The table below lists Debye temperature, lattice parameter a, elastic constant C12 and Poisson's ratio for 6 crystals of space group Pm-3m. All values were calculated with rev-vdW-DF2 in CP2K.

```
crystal  elastic Debye temperature (K)  a (Å)  C12 (GPa)  Poisson's ratio
Ta3InC                           58.47  4.331      202.2           0.4937
Sc3GaGe                         351.11  4.998        3.0           0.2453
Sc3GaSi                         396.60  4.942        3.8           0.2335
Ti3InC                          521.10  4.234       78.8           0.2522
Sc3InC                          526.54  4.528       42.0           0.1741
Sc3GaC                          582.45  4.455       37.3           0.1729
```

The elastic constant C12 ranges from 3.0 GPa for Sc3GaGe to 202.2 GPa for Ta3InC. Crystals with a larger lattice parameter a mostly have a lower elastic constant C12. Ta3InC and Ti3InC go against this. Ta3InC has the larger lattice parameter a (4.331 Å against 4.234 Å), yet its elastic constant C12 is higher: 202.2 GPa against 78.8 GPa. The elastic constant C12 decreases step by step down the group: Sc3GaC 37.3 GPa, Sc3GaSi 3.8 GPa, Sc3GaGe 3.0 GPa. For crystals that contain indium (3 of them), the average elastic constant C12 is 107.7 GPa. For the others it is 14.7 GPa.